**Volume per atom, elastic constant C33, elastic constant C44 and Young's modulus of crystals of space group R32**

This table brings together 16 crystals of space group R32 and reports their volume per atom, elastic constant C33, elastic constant C44 and Young's modulus, which we compute with SevenNet-l3i5 in SevenNet.

```json
[
  {"crystal": "Ta2WN3", "volume per atom (Å³)": 10.5, "C33 (GPa)": 790, "C44 (GPa)": 126, "Young's modulus (GPa)": 378.39},
  {"crystal": "VW2N3", "volume per atom (Å³)": 9.9, "C33 (GPa)": 665, "C44 (GPa)": 98, "Young's modulus (GPa)": 325.31},
  {"crystal": "IrRu5", "volume per atom (Å³)": 14.0, "C33 (GPa)": 492, "C44 (GPa)": 95, "Young's modulus (GPa)": 254.02},
  {"crystal": "PtRu5", "volume per atom (Å³)": 14.2, "C33 (GPa)": 438, "C44 (GPa)": 74, "Young's modulus (GPa)": 198.40},
  {"crystal": "ScGaO3", "volume per atom (Å³)": 11.0, "C33 (GPa)": 261, "C44 (GPa)": 67, "Young's modulus (GPa)": 196.70},
  {"crystal": "ScInO3", "volume per atom (Å³)": 12.6, "C33 (GPa)": 219, "C44 (GPa)": 65, "Young's modulus (GPa)": 170.85},
  {"crystal": "MnSnO3", "volume per atom (Å³)": 12.5, "C33 (GPa)": 209, "C44 (GPa)": 49, "Young's modulus (GPa)": 129.11},
  {"crystal": "HgGeO3", "volume per atom (Å³)": 12.2, "C33 (GPa)": 202, "C44 (GPa)": 27, "Young's modulus (GPa)": 69.39},
  {"crystal": "CoSnO3", "volume per atom (Å³)": 11.8, "C33 (GPa)": 198, "C44 (GPa)": 42, "Young's modulus (GPa)": 121.05},
  {"crystal": "Cu5As", "volume per atom (Å³)": 12.7, "C33 (GPa)": 178, "C44 (GPa)": 25, "Young's modulus (GPa)": 68.46},
  {"crystal": "LaIn3B4O12", "volume per atom (Å³)": 11.9, "C33 (GPa)": 155, "C44 (GPa)": 32, "Young's modulus (GPa)": 85.43},
  {"crystal": "CdPbO3", "volume per atom (Å³)": 14.6, "C33 (GPa)": 141, "C44 (GPa)": 36, "Young's modulus (GPa)": 98.85},
  {"crystal": "Al2PbB2O7", "volume per atom (Å³)": 14.5, "C33 (GPa)": 134, "C44 (GPa)": 14, "Young's modulus (GPa)": 79.77},
  {"crystal": "HgPbO3", "volume per atom (Å³)": 15.3, "C33 (GPa)": 124, "C44 (GPa)": 21, "Young's modulus (GPa)": 59.24},
  {"crystal": "Ca2SiCO6", "volume per atom (Å³)": 13.5, "C33 (GPa)": 75, "C44 (GPa)": 28, "Young's modulus (GPa)": 76.76},
  {"crystal": "KBe2BCl2O3", "volume per atom (Å³)": 16.9, "C33 (GPa)": 45, "C44 (GPa)": 15, "Young's modulus (GPa)": 74.49}
]
```

KBe2BCl2O3 has the largest volume per atom in the table, 16.9 Å³, and VW2N3 the smallest, 9.9 Å³. As a rule, the crystals with the larger volume per atom show the lower elastic constant C33.

Compare PtRu5 with LaIn3B4O12: the volume per atom of PtRu5, 14.2 Å³, exceeds that of LaIn3B4O12, 11.9 Å³, yet the elastic constant C33 of PtRu5, 438 GPa, is higher than the 155 GPa of LaIn3B4O12. We also find the reverse behaviour for IrRu5 and CoSnO3: the volume per atom of IrRu5 (14.0 Å³) is larger than that of CoSnO3 (11.8 Å³), but the elastic constant C33 of IrRu5 (492 GPa) is higher than that of CoSnO3 (198 GPa). The 3 crystals that contain lead have a mean volume per atom of 14.8 Å³, the others one of 12.6 Å³.